**Calculated values: mean nearest-neighbour distance and minimum direct gap of crystals that contain lithium**

The following table gives calculated mean nearest-neighbour distance and minimum direct gap for 17 crystals that contain lithium. The calculations used r2SCAN+D3(BJ) as implemented in GPAW 26.7.0.

| crystal | structure | mean nearest-neighbour distance (Å) | minimum direct gap (eV) |
|---|---|---|---|
| Li2TlSb | Heusler | 3.02 | 0.442 |
| Li2Te | antifluorite | 2.80 | 3.913 |
| LiCuBr2 | P-4m2 | 2.49 | 2.204 |
| LiPSe2 | Cc | 2.37 | 1.039 |
| LiZnN | half-Heusler | 2.10 | 1.137 |
| LiBeAs | P4/nmm | 2.42 | 1.748 |
| LiBeBi | P6_3/mmc | 2.67 | 1.704 |
| LiBeSb | P6_3/mmc | 2.60 | 1.855 |
| Li2S | rutile | 2.34 | 3.172 |
| KLi2Sb | Heusler | 3.08 | 2.162 |
| LiBeAs | P6_3/mmc | 2.40 | 2.302 |
| LiBe2BO3F2 | R32 | 1.57 | 7.362 |
| NaLi2Sb | Heusler | 2.92 | 2.609 |
| Li3P | Fm-3m | 2.54 | 4.116 |
| Li3As | Fm-3m | 2.62 | 3.281 |
| LiCl | CsCl type | 2.80 | 5.784 |
| Li2Se | antifluorite | 2.58 | 4.172 |

The minimum direct gap is largest for LiBe2BO3F2, with 7.362 eV, and smallest for Li2TlSb, with 0.442 eV. No consistent trend connects the mean nearest-neighbour distance with the minimum direct gap in this table.